# Formation energy, Poisson's ratio and shear modulus for a set of crystals of space group P2/m

The table below lists the formation energy, Poisson's ratio and shear modulus of 8 crystals of space group P2/m, all calculated with PET-OMAD-S in UPET.

```
crystal      formation energy (eV/atom)  Poisson's ratio  shear modulus (GPa)
SnPbPCl                           −0.40           0.3164                 19.2
Ag3PtSn4                          −0.14           0.3776                 20.9
CuAu3Sn2Sb2                       −0.10           0.3815                 23.0
BaMg2N2                           −0.40           0.2323                 41.7
Mg2ZnGe3S6                        −0.72           0.2593                 43.9
Cu5Pt                             −0.07           0.3531                 54.6
AgMo3                              0.34           0.3624                 66.6
NaScZn4N4                         −0.39           0.2405                 79.2
```

- On the whole, a higher Poisson's ratio goes with a higher formation energy in this table.
- For Ag3PtSn4 and Cu5Pt the tendency does not hold. With 0.3776, the Poisson's ratio of Ag3PtSn4 is higher than the 0.3531 of Cu5Pt, yet its formation energy, −0.14 eV/atom, is lower than −0.07 eV/atom.
- Likewise, CuAu3Sn2Sb2 has a higher Poisson's ratio than AgMo3 (0.3815 versus 0.3624), while its formation energy is lower, with −0.10 eV/atom for CuAu3Sn2Sb2 against 0.34 eV/atom for AgMo3.